Below are band gaps for 9 crystals that contain arsenic. They come from calculations with HSE03, carried out in the unnamed code. All structures had first been relaxed using PBE. The mean atomic mass is not a calculated result. It follows directly from the formula.

```
crystal,structure,band gap (eV),mean atomic mass (u)
Ga2In3As3N2,Cm,0.000,73.67
AlSb2AsP2,P3m1,0.574,67.90
Ge3As4,P6_3/m,0.000,73.94
Al3In3SbAs2P3,P31m,0.829,65.83
GaAs,zinc blende,0.861,72.32
AlAsO4,I-4,6.008,27.65
In2SbAs,R3m,0.000,106.58
AlInAsP,P3m1,1.252,61.92
AlGa2AsP2,P3m1,1.829,50.55
```

There is a tendency for the mean atomic mass to go down as the band gap goes up, with some exceptions. GaAs and AlSb2AsP2 go against this tendency. GaAs has the larger band gap (0.861 eV against 0.574 eV), yet its mean atomic mass is higher (72.32 u against 67.90 u). Averaged over the 5 crystals that contain aluminium, the band gap is 2.098 eV. For the rest it is 0.215 eV.